For 9 crystals that contain gallium, we calculated the band gaps. The calculations used LDA and were carried out in GPAW 26.7.0. These calculations start from structures relaxed with PBE. The mean atomic mass comes from the formula alone, not from the calculations.

```
crystal        structure  mean atomic mass (u)  band gap (eV)
Al2GaN3               Cm                 27.62           3.25
Al6Ga2SbP7            Cm                 39.99           0.50
ZnGa4CdO8          F-43m                 41.76           1.73
Al2Ga2AsP3            Cm                 45.16           1.10
AlGaIn2N4           P3m1                 47.80           0.41
Ga2In2SbP3          Amm2                 72.97           0.00
Ga4In4Sb4AsP3       P3m1                 87.07           0.00
AlGa3Sb4              Cm                 90.40           0.00
AlGaIn2Sb4          Pmm2                101.67           0.00
```

As a rule, the band gap is smaller where the mean atomic mass is higher. ZnGa4CdO8 and Al6Ga2SbP7 break the pattern. The mean atomic mass of ZnGa4CdO8, 41.76 u, is higher than the 39.99 u of Al6Ga2SbP7. Even so, its band gap is larger: 1.73 eV against 0.50 eV. The mean band gap comes to 0.10 eV for the 5 crystals that contain antimony. It comes to 1.62 eV for all the others.